# Crystals of two elements: elastic constant C11, Fermi velocity and elastic constant C12

Here we look at 12 crystals of two elements. For each of them the table gives the elastic constant C11, Fermi velocity and elastic constant C12, calculated with PBEsol in VASP 6.6.1.

```
crystal               C11 (GPa)  mean Fermi velocity (×10⁵ m/s)  C12 (GPa)
InW3 (Fm-3m)              256.4                           4.036      249.0
AuRu (WC type)            352.7                           3.266      228.0
VNi3 (I4/mmm)             330.2                           2.744      209.7
TaC (zinc blende)         340.1                           6.966      187.4
MoP (I4_1md)              406.4                           4.088      180.8
TiNb (CsCl type)          173.9                           3.982      131.9
BePd2 (I4/mmm)            339.7                           8.051      104.2
Al2Au (antifluorite)      154.7                          10.957       95.8
AuHg (NiAs type)           84.3                          11.592       85.3
Zn3Sb (Cu3Au type)         65.7                          12.077       76.3
Mg3Hg (Cu3Au type)         62.8                          10.571       38.9
Li3Mg (Fm-3m)              21.5                           7.337       18.2
```

The Fermi velocity ranges from 2.744 ×10⁵ m/s for VNi3 to 12.077 ×10⁵ m/s for Zn3Sb. Crystals with a higher elastic constant C12 tend to have a lower Fermi velocity. Al2Au and Li3Mg are one example that goes against this tendency. Al2Au has the higher elastic constant C12 (95.8 GPa against 18.2 GPa), but its Fermi velocity is higher: 10.957 ×10⁵ m/s against 7.337 ×10⁵ m/s.